The following band gap and effective electron mass of 6 crystals of space group Pmn2_1 were calculated with VASP at the r2SCAN+rVV10 level. Mean atomic masses are taken from the formulas, not from the calculations.

| crystal | band gap (eV) | mean atomic mass (u) | electron mass (mₑ) |
|---|---|---|---|
| WMoO6 | 1.65 | 47 | 0.82 |
| AlHO2 | 6.98 | 15 | 0.40 |
| SnO | 1.63 | 67 | 0.34 |
| InHO2 | 2.57 | 37 | 0.26 |
| Sn2TeSe | 0.56 | 111 | 0.21 |
| Pb2TeSe | 0.73 | 155 | 0.16 |

The band gaps span 0.56 eV (Sn2TeSe) to 6.98 eV (AlHO2). In general, the band gap is smaller where the mean atomic mass is higher. Compare Pb2TeSe with Sn2TeSe: the mean atomic mass is 155 u against 111 u, while the band gap is 0.73 eV against 0.56 eV, so the band gap of Pb2TeSe is larger despite its higher mean atomic mass.